**Table of density, formation energy and volume per atom for crystals that contain arsenic**

This entry collects 16 crystals that contain arsenic. For each one I list the density, formation energy and volume per atom, calculated in SIESTA 5.4.2 at the PBE level.

| crystal | structure | density (g/cm³) | formation energy (eV/atom) | volume per atom (Å³) |
|---|---|---|---|---|
| Al6AsN5 | Cm | 3.442 | −1.137 | 12.3 |
| ZnInNiAs | P3m1 | 7.190 | −0.071 | 18.1 |
| Al4AsP2N | Pm | 2.885 | −0.602 | 18.6 |
| Al4As3N | Amm2 | 3.611 | −0.480 | 19.9 |
| HfGaAs2F | P-6m2 | 6.451 | −0.927 | 21.5 |
| Y2Sc3InAs6 | Cm | 5.316 | −1.178 | 22.8 |
| Mg3AsP | Cmme | 2.543 | −0.447 | 23.3 |
| Al3GaIn2As6 | P3m1 | 4.453 | −0.368 | 25.8 |
| Al3SbAs2 | P3m1 | 3.765 | −0.366 | 25.9 |
| In5BAs4P2 | P1 | 4.894 | −0.067 | 26.8 |
| AlGa2In3As6 | P3m1 | 4.905 | −0.297 | 27.1 |
| CdAs | wurtzite | 5.600 | 0.205 | 27.8 |
| AlGaIn4As6 | C222 | 4.978 | −0.304 | 28.0 |
| Ga3In3SbAs5 | Pm | 5.145 | −0.256 | 28.2 |
| AlIn7As8 | Pmm2 | 5.077 | −0.284 | 29.2 |
| SbAs3Te5Se | Cm | 6.019 | −0.049 | 29.3 |

Of all rows, CdAs shows the highest formation energy, at 0.205 eV/atom. The lowest formation energy belongs to Y2Sc3InAs6, at −1.178 eV/atom. Where the formation energy is higher, the volume per atom is usually larger too. The rule is not strict. One exception is ZnInNiAs: its formation energy is higher than that of Al3GaIn2As6 (−0.071 eV/atom against −0.368 eV/atom), yet its volume per atom is smaller (18.1 Å³ against 25.8 Å³). There is one more case of this kind. Although the formation energy of Al4AsP2N (−0.602 eV/atom) is higher than that of Y2Sc3InAs6 (−1.178 eV/atom), the volume per atom of Al4AsP2N is smaller, 18.6 Å³ compared with 22.8 Å³ for Y2Sc3InAs6. I split the table: the 3 crystals that contain nitrogen average −0.740 eV/atom in formation energy, the remaining ones −0.339 eV/atom.